We ran PBE calculations in VASP 6.6.1 for 7 crystals that contain aluminium. The table shows the resulting bulk modulus and mean nearest-neighbour distance.

| crystal | bulk modulus (GPa) | mean nearest-neighbour distance (Å) |
|---|---|---|
| Li2AlBS4 (I-4) | 56.0 | 2.1135 |
| AlSb (rock salt) | 61.9 | 2.8807 |
| Al3GaSb2AsP (Pm) | 58.3 | 2.4936 |
| AlInP2 (P-4m2) | 70.7 | 2.4420 |
| Al2GaInSb4 (Cm) | 44.7 | 2.7105 |
| NbAl5 (P6_322) | 105.5 | 2.8084 |
| Al3BSb2As2 (Pmm2) | 64.6 | 2.4605 |

We find no clear link between bulk modulus and mean nearest-neighbour distance in this data. The mean nearest-neighbour distance spans from 2.1135 Å for Li2AlBS4 to 2.8807 Å for AlSb.